The maximum atomic spin moment and degree of spin polarisation near the Fermi level of crystals that contain cobalt

For 17 crystals that contain cobalt, the maximum atomic spin moment and degree of spin polarisation near the Fermi level were calculated with r2SCAN+rVV10 using VASP 6.6.1, and the results are collected in the table below. Prior to these calculations, the crystal structures were relaxed with PBE.

```
crystal             max. spin moment of an atom (μB)  degree of spin polarisation (%)
Mn2CoSnO6 (R3)                                 4.195                            100.0
Fe3Co2Ni (Cmmm)                                3.041                             65.2
Fe2Co4SiPb (R-3m)                              3.036                             28.0
FeCo (R-3m)                                    2.862                             67.2
FeCo (Cmmm)                                    2.754                             63.9
Ba2CoMoO6 (Fm-3m)                              2.714                            100.0
CoPt (P4/mmm)                                  2.160                             62.6
CoPd (R-3m)                                    2.115                             75.6
CoCu2Pt (P2/m)                                 2.109                             39.9
Co3Ir (P6_3/mmc)                               1.960                             52.6
CoCu (NiAs type)                               1.927                             43.8
Co3PtTe4 (P2/m)                                1.573                             23.3
FeCoB2 (Amm2)                                  1.558                             31.2
Hf2CoPt3Si4 (C222)                             1.144                             12.1
Hf2CoNi3Si4 (C222)                             1.003                              0.9
TaCo2Cu (P4/mmm)                               0.790                             11.9
Co3RuSi3Ge (R3)                                0.545                             41.9
```

Averaged over the 4 crystals that contain silicon, the degree of spin polarisation near the Fermi level is 20.7 %. For the others, the mean is 56.7 %. On the whole, the maximum atomic spin moment is larger where the degree of spin polarisation near the Fermi level is higher. Compared with Fe2Co4SiPb, CoPd has the higher degree of spin polarisation near the Fermi level (75.6 % against 28.0 %) and nevertheless the smaller maximum atomic spin moment (2.115 μB against 3.036 μB), contrary to the tendency.